**Crystals of space group C2/m: densities of states near the Fermi level**

We compute the densities of states near the Fermi level of 13 crystals of space group C2/m with r2SCAN, using VASP 6.6.1, and collect the results in the table. The structures come from a prior relaxation with PBEsol. We derive the mean atomic mass from the formula, not from the calculations.

| crystal | DOS within 0.2 eV of the Fermi level (states/eV per atom) | mean atomic mass (u) |
|---|---|---|
| CoRu3 | 1.02 | 90.5 |
| MnFe2Co | 0.91 | 56.4 |
| Fe5Ni2 | 0.74 | 56.7 |
| Ni3Se4 | 0.52 | 70.3 |
| GePb3 | 0.51 | 173.6 |
| Ta2WMo2 | 0.48 | 147.5 |
| Al3Co2 | 0.47 | 39.8 |
| TaMnGe4 | 0.37 | 87.7 |
| Al4Cu5Ir | 0.34 | 61.8 |
| AlCo2AuO4 | 0.30 | 50.7 |
| PdPtSi | 0.30 | 109.9 |
| Pt4SiGe | 0.24 | 146.8 |
| TiFe2BiO6 | 0.18 | 46.5 |

We find no clear link between the density of states near the Fermi level and the mean atomic mass in this set. The 4 crystals that contain cobalt have a mean density of states near the Fermi level of 0.68 states/eV per atom, the others one of 0.41 states/eV per atom.